### Calculated Debye temperature, longitudinal speed of sound and formation energy of crystals that contain silicon

11 crystals that contain silicon are listed below with their Debye temperature, longitudinal speed of sound and formation energy. All values were calculated with PET-OMat-S in UPET 0.3.1.

```
crystal            elastic Debye temperature (K)  longitudinal speed of sound (km/s)  formation energy (eV/atom)
VSi5C6 (P3m1)                                935                              10.588                       -0.15
Hf3Si3N8 (R-3m)                              613                               7.196                       -1.08
V2Mo8Si3Ge3 (C2)                             486                               6.536                       -0.32
ThFe2Si2 (I4/mmm)                            435                               5.682                       -0.71
NbRu3Si2 (P4/mmm)                            428                               6.188                       -0.51
Ni3IrSi4 (Cc)                                425                               5.868                       -0.54
Ni3PtSi4 (Pm)                                417                               5.756                       -0.52
Hf2Si3Ge (C2)                                410                               5.325                       -0.45
NiPdSi2 (P2_1)                               254                               5.135                       -0.34
Ni3Pt3SiGe2 (Pm)                             252                               4.269                       -0.42
LaPd2Si (R-3m)                               199                               3.940                       -0.84
```

Across these crystals, the formation energy does not follow the longitudinal speed of sound in any clear way. Of all entries, VSi5C6 shows the highest formation energy (-0.15 eV/atom) and Hf3Si3N8 the lowest formation energy (-1.08 eV/atom).